# Volume per atom and Fermi velocity for crystals that contain silicon

The table lists the volume per atom and Fermi velocity of 13 crystals that contain silicon. All values were calculated with TPSS in VASP 6.6.1.

| crystal | structure | volume per atom (Å³) | mean Fermi velocity (×10⁵ m/s) |
|---|---|---|---|
| TaSiC2 | P3m1 | 12.3 | 3.3 |
| Si3C | P3m1 | 14.7 | 5.1 |
| CoNiSi2 | Pmm2 | 11.1 | 4.5 |
| CoNiSi2 | P4/mmm | 10.7 | 4.0 |
| HfSi | Cmmm | 17.2 | 5.2 |
| MoSiC2 | P-4m2 | 11.8 | 3.7 |
| SiPb3 | R3m | 36.7 | 6.0 |
| Nb2SiN | P4/mmm | 14.0 | 5.5 |
| Fe3Si | Fm-3m | 10.7 | 2.5 |
| VSi2 | I4/mmm | 12.5 | 5.1 |
| Au3Si | Fm-3m | 17.1 | 11.6 |
| TaSiC2 | Pmm2 | 11.6 | 4.4 |
| SiGeSn2 | R3m | 28.7 | 4.7 |

A higher Fermi velocity usually goes with a larger volume per atom in this table. Nb2SiN goes against this. Its Fermi velocity is higher than that of SiGeSn2 (5.5 ×10⁵ m/s against 4.7 ×10⁵ m/s). Yet its volume per atom is smaller (14.0 Å³ against 28.7 Å³). Likewise, CoNiSi2 (Pmm2) does not follow the tendency when set against TaSiC2 (P3m1). Its Fermi velocity is 4.5 ×10⁵ m/s, while TaSiC2 (P3m1) has 3.3 ×10⁵ m/s. So CoNiSi2 (Pmm2) has the higher Fermi velocity. Its volume per atom of 11.1 Å³ is still smaller than the 12.3 Å³ of TaSiC2 (P3m1).